For each of 10 films with (11-20) faces, the surface energy and mean nearest-neighbour distance were calculated with Stillinger-Weber, using LAMMPS, and are entered in the table.

```
crystal            crystal structure    film  surface energy (J/m²)  mean nearest-neighbour distance (Å)
CdTe(11-20)                 wurtzite   7.0 Å                   0.55                                2.817
ZnCdTe2(11-20)                   R3m   9.0 Å                   0.63                                2.681
Hg2TeSe(11-20)                   R3m  11.2 Å                   0.45                                2.675
Cd2SeS(11-20)                   P3m1   8.6 Å                   0.84                                2.549
Cd4SeS3(11-20)                  P3m1  10.6 Å                   0.87                                2.536
CdS(11-20)                  wurtzite   8.2 Å                   0.92                                2.527
Zn5Te2Se2S(11-20)                R3m   8.3 Å                   0.81                                2.466
ZnSe(11-20)                      R3m  10.0 Å                   0.95                                2.454
Zn5TeSe2S2(11-20)                R3m   8.1 Å                   0.90                                2.415
GaN(11-20)                  wurtzite   4.8 Å                   2.42                                1.954
```

CdTe(11-20) has the largest mean nearest-neighbour distance, at 2.817 Å. GaN(11-20) has the smallest, at 1.954 Å. There is a general tendency here for a higher surface energy to go with a smaller mean nearest-neighbour distance. The trend fails for Cd4SeS3(11-20) and Zn5Te2Se2S(11-20). Although the surface energy of Cd4SeS3(11-20) is higher (0.87 J/m², against 0.81 J/m²), its mean nearest-neighbour distance is larger, at 2.536 Å against 2.466 Å.